### Comparing maximum atomic spin moment and gap between filled and empty levels across point defects in crystals that contain sulfur

For this part of the report we calculated the maximum atomic spin moment and gap between filled and empty levels of 9 point defects in crystals that contain sulfur using HSE06+D3(BJ) in VASP, and the results are collected in the table. All crystal structures come from an earlier relaxation with PBE.

| crystal | crystal structure | defect | max. spin moment of an atom (μB) | gap between filled and empty levels (eV) |
|---|---|---|---|---|
| Ga2CS | P3m1 | Ga vacancy (3-fold site), +2% biaxial strain in the (0001) plane, cell of 35 atoms | 0.139 | 1.26 |
| NaBiS2 | R-3m | S-on-Bi antisite, cell of 28 atoms | 0.322 | 1.00 |
| AlGaS3 | C2/m | Ga vacancy, cell of 29 atoms | 0.400 | 0.81 |
| SnS2 | – | As-doped, sheet, cell of 36 atoms | 0.246 | 0.52 |
| AlInS3 | R-3 | 12.5% Cd | 0.088 | 0.29 |
| GaS | – | I-doped, sheet, cell of 36 atoms | 0.055 | 0.00 |
| CdSbS2Cl | Pnma | 25% Se | 0.540 | 0.00 |
| Mg3Se2S | P3m1 | Sb-doped, cell of 24 atoms | 0.342 | 0.00 |
| Li8S3O | Pm-3m | As-doped, cell of 48 atoms | 0.334 | 0.00 |

The largest maximum atomic spin moment we found belongs to CdSbS2Cl with 25% Se, at 0.540 μB. The smallest belongs to I-doped GaS, at 0.055 μB. The gap between filled and empty levels and the maximum atomic spin moment do not seem to be connected in any clear way here.